Calculated density, density of states near the Fermi level and mean nearest-neighbour distance, crystals of three elements

This entry records the density, density of states near the Fermi level and mean nearest-neighbour distance of 13 crystals of three elements. The values came from r2SCAN calculations run in VASP. Unlike the other columns, the mean atomic mass followed directly from the formula.

```
crystal   structure  density (g/cm³)  DOS within 0.2 eV of the Fermi level (states/eV per atom)  mean atomic mass (u)  mean nearest-neighbour distance (Å)
Zr2CN        P4/mmm            6.887                                                        0.2                    52                                2.323
Pb2SO          Pmma            8.830                                                        0.0                   116                                2.691
InB4Sb5          Cm            6.095                                                        0.1                    77                                2.339
TiCrN2       P4/mmm            5.724                                                        0.3                    32                                2.091
Sc3CoC4        Immm            4.522                                                        0.3                    30                                1.871
Ti4TeS3       P-6m2            5.272                                                        0.6                    52                                2.520
Ni2AgGe     Heusler            9.578                                                        0.6                    74                                2.560
Au3SiSn3         Cm           10.207                                                        0.3                   139                                2.672
WMoGe2         P2_1           11.477                                                        0.6                   106                                2.490
Ga2TeS         R-3m            5.791                                                        0.4                    75                                2.736
NiPt2Os      P4/mmm           19.124                                                        1.2                   160                                2.687
Hf5B4N         R-3m           11.736                                                        0.4                    95                                2.366
Cu2AuSn        Amm2           11.482                                                        0.2                   111                                2.677
```

Crystals with a larger mean nearest-neighbour distance mostly had a higher mean atomic mass as well. One case ran the other way: Ga2TeS, with the larger mean nearest-neighbour distance (2.736 Å against 2.672 Å for Au3SiSn3), had a mean atomic mass of 75 u, lower than the 139 u of Au3SiSn3.